The density of states near the Fermi level and mean nearest-neighbour distance shown below were not measured but calculated, with LDA in CP2K, for 8 crystals that contain germanium.

```
crystal      structure  DOS within 0.2 eV of the Fermi level (states/eV per atom)  mean nearest-neighbour distance (Å)
Ni6Si2Ge           P-6                                                        0.3                               2.2967
Si5GeC4            R3m                                                        0.2                               1.9181
TiSiGe            Fdd2                                                        0.4                               2.5474
NiGe              R-3m                                                        0.6                               2.4433
Si3GeC2           P3m1                                                        0.2                               1.9507
Ge2Sn2Pb3C3        R3m                                                        0.2                               2.3281
GeSnC3             R3m                                                        0.1                               1.7949
SiGe         rock salt                                                        0.4                               2.5718
```

As a rule of thumb for this table, a larger mean nearest-neighbour distance mostly comes with a higher density of states near the Fermi level, even if not every pair of crystals follows it. Not every pair follows the trend, however. SiGe has a larger mean nearest-neighbour distance than NiGe, with 2.5718 Å compared with 2.4433 Å, but its density of states near the Fermi level of 0.4 states/eV per atom is lower than the 0.6 states/eV per atom of NiGe. Reading down the column, we find that the density of states near the Fermi level is highest for NiGe, at 0.6 states/eV per atom, and lowest for GeSnC3, at 0.1 states/eV per atom.